Calculated maximum shift of a host atom and defect formation energy across point defects in crystals that contain germanium

For 14 point defects in crystals that contain germanium, the table gives the maximum shift of a host atom and defect formation energy that CP2K 2026.2 yields at the LDA level.

| crystal | crystal structure | defect | max. shift of a host atom (Å) | defect formation energy (eV) |
|---|---|---|---|---|
| Si2Ge | P3m1 | Si vacancy (site 3 of 8), cell of 35 atoms | 0.4 | 2.8 |
| ScGe2SbTe5 | P3m1 | Te vacancy (next to 6 Ge), cell of 35 atoms | 0.2 | 2.7 |
| Ti5Ge3 | P6_3/mcm | H interstitial, cell of 33 atoms | 0.0 | -0.9 |
| Si5Ge2 | Imm2 | Cu interstitial, cell of 29 atoms | 0.1 | 1.4 |
| GeBi2Sb2Te7 | P3m1 | Sb-on-Bi antisite (site 1 of 2), cell of 36 atoms | 0.1 | 0.2 |
| Ge7Sn | Pmn2_1 | Ge vacancy (site 6 of 7), cell of 31 atoms | 0.5 | 2.2 |
| GaGe2SbTe5 | P3m1 | Te vacancy (next to 3 Ga), cell of 35 atoms | 0.3 | 1.1 |
| Si3Ge | P3m1 | Si vacancy (next to 3 Ge and 1 Si), cell of 35 atoms | 0.2 | 2.6 |
| GeBiSbTe4 | R3m | Te-on-Sb antisite, cell of 28 atoms | 0.1 | 0.8 |
| Si14GeSn | Cm | Si vacancy (site 10 of 10), cell of 31 atoms | 1.0 | 2.1 |
| GeSb2Te3S | R3m | Ge vacancy, cell of 27 atoms | 0.2 | 1.2 |
| Ge2Sn3C | P3m1 | Sn vacancy (next to 1 C), cell of 23 atoms | 0.7 | 2.1 |
| Ge3TeSeS | P3m1 | Ge-on-S antisite, cell of 24 atoms | 0.1 | 1.5 |
| GeBiSb3Te7 | P3m1 | Sb-on-Te antisite (site 4 of 7), cell of 36 atoms | 0.1 | 0.8 |

A higher defect formation energy tends to go with a larger maximum shift of a host atom in this set. One exception involves the Te vacancy in ScGe2SbTe5 and the Si vacancy in Si14GeSn. The defect formation energy of the Te vacancy in ScGe2SbTe5 is higher (2.7 eV against 2.1 eV), but its maximum shift of a host atom is smaller (0.2 Å against 1.0 Å). The table places the Si vacancy in Si2Ge at the top in defect formation energy, with 2.8 eV, and the H interstitial in Ti5Ge3 at the bottom, with -0.9 eV. The 3 crystals that contain bismuth have a mean defect formation energy of 0.6 eV, the others one of 1.7 eV.